**Calculated distance to the site's neighbours, change in volume per atom and maximum gap near the Fermi level of aluminium-doped crystals**

We calculated distance to the site's neighbours, change in volume per atom and maximum gap near the Fermi level for 9 aluminium-doped crystals with PBEsol. VASP 6.6.1 was used for all runs. The results are listed below.

| crystal | crystal structure | defect | mean distance to neighbours (Å) | change in volume (%) | max. gap near the Fermi level (eV) |
|---|---|---|---|---|---|
| SiO2 | P2_1 | Al-doped, cell of 36 atoms | 1.737 | 4.158 | 5.38 |
| Y2Si2O7 | C2/m | Al-doped, cell of 33 atoms | 1.753 | 1.599 | 4.70 |
| BN | wurtzite | Al-doped, cell of 48 atoms | 1.771 | 2.912 | 4.94 |
| MgO | wurtzite | Al-doped, cell of 36 atoms | 1.812 | 0.562 | 3.22 |
| Si3Sn3N8 | C2 | Al-doped, cell of 28 atoms | 1.931 | 0.941 | 1.25 |
| Hf2SiSnO8 | I-4m2 | Al-doped, cell of 48 atoms | 1.750 | 0.814 | 3.31 |
| MgZnO2 | P2 | Al-doped, cell of 32 atoms | 1.969 | 0.812 | 1.69 |
| ZnO | P4_2/mnm | Al-doped, cell of 32 atoms | 1.801 | -0.169 | 0.76 |
| ZnCdSiO4 | I2_12_12_1 | Al-doped, cell of 28 atoms | 1.768 | 0.959 | 1.98 |

Crystals with a larger maximum gap near the Fermi level mostly have a smaller distance to the site's neighbours. Al-doped BN and Al-doped Hf2SiSnO8 go against this tendency. Al-doped BN has the larger maximum gap near the Fermi level of the two (4.94 eV against 3.31 eV). Yet its distance to the site's neighbours is larger: 1.771 Å against 1.750 Å. Al-doped MgZnO2 has the largest distance to the site's neighbours in the table, at 1.969 Å. Al-doped SiO2 has the smallest, at 1.737 Å.